Below are the birefringence, minimum optical phonon frequency and elastic constant C13 of 14 crystals of space group I-4. Each value was computed with PBEsol in the unnamed code.

| crystal | birefringence, extraordinary less ordinary index | min. optical phonon at Γ (cm⁻¹) | C13 (GPa) |
|---|---|---|---|
| Al4GaN5 | −0.002 | 245.7 | 155 |
| ZnBeGe2N4 | 0.030 | 196.9 | 145 |
| ScAl2InN4 | −0.053 | 185.3 | 144 |
| SiGe5N8 | −0.003 | 152.9 | 163 |
| Sr2SiGeN4 | −0.098 | 130.3 | 94 |
| Li2BeSnS4 | 0.095 | 116.4 | 41 |
| AlGaS5 | −0.665 | 113.5 | 15 |
| Ba2SiGeN4 | −0.120 | 108.7 | 99 |
| LiGaSnS4 | 0.105 | 93.8 | 27 |
| Na2GaInS4 | 0.015 | 82.5 | 30 |
| LiAl2AgS4 | −0.028 | 64.9 | 51 |
| Na2CuPS4 | −0.096 | 55.4 | 35 |
| CsSb4F13 | 0.006 | 43.6 | 15 |
| CsP4F13 | 0.034 | 31.4 | 6 |

The table shows no clear relation between birefringence and elastic constant C13. Averaged over the 4 crystals that contain aluminium, the birefringence is -0.187, compared with -0.003 for the rest. No crystal in the table exceeds the birefringence of LiGaSnS4, which is 0.105, and none falls below that of AlGaS5, which is -0.665.